## Results for crystals of space group P-3m1: formation energy, effective electron mass and effective hole mass

Listed below are 15 crystals of space group P-3m1 together with their formation energy, effective electron mass and effective hole mass. These values were obtained from r2SCAN+D3(BJ) calculations in GPAW.

| crystal | formation energy (eV/atom) | electron mass (mₑ) | hole mass (mₑ) |
|---|---|---|---|
| In2TeSe | -0.5417 | 0.103 | 0.178 |
| In4Se3S | -0.6890 | 0.138 | 0.255 |
| Ga4TeSe3 | -0.5996 | 0.151 | 0.306 |
| In4SeS3 | -0.7386 | 0.165 | 0.317 |
| BaAg2S2 | -1.0834 | 0.202 | 0.425 |
| HfSnSe2S2 | -1.0805 | 0.426 | 0.288 |
| ZrSn3Se8 | -0.6803 | 0.437 | 0.352 |
| MgH2O2 | -1.8947 | 0.452 | 1.355 |
| Hf2Se3S | -1.6448 | 0.475 | 0.285 |
| ZrSn3S8 | -0.8744 | 0.568 | 0.612 |
| MoTeSe | -0.5154 | 0.593 | 1.132 |
| BaLi2S2 | -1.8876 | 0.648 | 0.692 |
| BaNa2S2 | -1.7970 | 0.659 | 1.030 |
| ZrTi2S6 | -1.6636 | 0.709 | 0.596 |
| ZrMo2O8 | -2.5560 | 0.863 | 2.863 |

- In general, crystals with a larger effective hole mass also have a larger effective electron mass, although the relation is not strict.
- This does not hold for MgH2O2 and ZrTi2S6. The effective hole mass is 1.355 mₑ for MgH2O2 and 0.596 mₑ for ZrTi2S6, whereas the effective electron mass is 0.452 mₑ for MgH2O2 and 0.709 mₑ for ZrTi2S6, so that the effective electron mass of MgH2O2 is smaller.
- The results for BaAg2S2 and Hf2Se3S do not follow the tendency either. BaAg2S2 shows the larger effective hole mass of the two (0.425 mₑ compared with 0.285 mₑ), whereas its effective electron mass, at 0.202 mₑ, is smaller than the value of 0.475 mₑ obtained for Hf2Se3S.
- For the 3 crystals in the table that contain indium, the mean effective electron mass amounts to 0.135 mₑ. The remaining crystals average 0.515 mₑ.